Computed volume per atom, formation energy, maximum zone-centre phonon frequency without LO shift and minimum optical phonon frequency for a set of crystals that contain molybdenum

For 15 crystals that contain molybdenum, the volume per atom, formation energy, maximum zone-centre phonon frequency without LO shift and minimum optical phonon frequency were calculated with PET-OMat-S in UPET 0.3.1. The values are given below.

| crystal | structure | volume per atom (Å³) | formation energy (eV/atom) | max. phonon at Γ, no LO shift (cm⁻¹) | min. optical phonon at Γ (cm⁻¹) |
|---|---|---|---|---|---|
| MoC2 | P6_222 | 8.778 | 1.171 | 689.40 | −528.22 |
| NbMoN2 | P6_3/mmc | 10.567 | −0.792 | 633.28 | 126.35 |
| WMoN2 | Pnnm | 10.111 | −0.381 | 608.35 | −79.98 |
| ZrTiMoN3 | P3m1 | 10.585 | −1.232 | 549.20 | 123.37 |
| ZrMo2N3 | P6_322 | 10.808 | −0.788 | 546.99 | 128.27 |
| Ti3Mo3SiGe2 | P-62m | 15.582 | −0.533 | 441.34 | 115.03 |
| W3MoSi7Ge | Imm2 | 13.856 | −0.308 | 415.54 | 145.87 |
| NbAl10Mo | P312 | 15.812 | −0.229 | 372.81 | 152.01 |
| Sr2CdMoS6 | I4/m | 22.870 | −0.970 | 367.88 | −111.89 |
| TiAl5WMo | P4/mmm | 15.608 | −0.170 | 348.15 | 108.11 |
| NbWMo2 | C2/m | 16.431 | −0.056 | 265.51 | 139.04 |
| NiCuMo | P3m1 | 13.037 | 0.186 | 253.37 | 100.47 |
| WMo3 | P2/m | 15.887 | −0.006 | 249.82 | 133.61 |
| TaCoRuMo | Pmmm | 14.493 | −0.054 | 232.82 | 69.17 |
| Ga7Mo | Fm-3m | 16.438 | 0.097 | 203.21 | 37.27 |

Of all entries, the volume per atom is largest for Sr2CdMoS6, at 22.870 Å³, and smallest for MoC2, at 8.778 Å³. Where the maximum zone-centre phonon frequency without LO shift is higher, the volume per atom is mostly smaller.

Sr2CdMoS6 and TaCoRuMo run against this. Sr2CdMoS6 has the higher maximum zone-centre phonon frequency without LO shift (367.88 cm⁻¹ against 232.82 cm⁻¹), but its volume per atom, 22.870 Å³, is larger than the 14.493 Å³ of TaCoRuMo. Mean volume per atom: 10.518 Å³ for the 4 crystals that contain nitrogen, 15.345 Å³ for all others. A clear difference in the volume per atom (15.812 Å³ against 22.870 Å³) is found between NbAl10Mo and Sr2CdMoS6, despite almost equal maximum zone-centre phonon frequencies without LO shift (372.81 cm⁻¹ against 367.88 cm⁻¹). Where a phonon frequency is given as negative in the table, an imaginary frequency is meant, and the structure cannot be taken as stable in this form.